## Results for single layers: work function and mean nearest-neighbour distance

This memo covers 9 single layers. For each one the table gives work function and mean nearest-neighbour distance, as calculated with PW91 in GPAW 26.7.0.

```
crystal,work function (eV),mean nearest-neighbour distance (Å)
NbSO,6.044,2.2220
NiSBr,5.544,2.3069
Ti2Te3S,5.240,2.6072
HfBiCl,3.975,2.7944
ZrTaSe4,4.991,2.6310
TiSe2,5.377,2.5635
TaWSe4,5.398,2.5809
NbWSe4,5.486,2.5791
HfTe2,4.790,2.8956
```

The largest work function in the table belongs to NbSO, at 6.044 eV, and the smallest to HfBiCl, at 3.975 eV. Sorting by mean nearest-neighbour distance mostly sorts by work function in reverse: crystals with a larger mean nearest-neighbour distance generally show a smaller work function. TaWSe4 goes against this: its mean nearest-neighbour distance is larger than that of TiSe2 (2.5809 Å against 2.5635 Å), yet its work function is larger (5.398 eV against 5.377 eV). Averaged over the 3 crystals that contain sulfur, the work function is 5.609 eV. The others average 5.003 eV.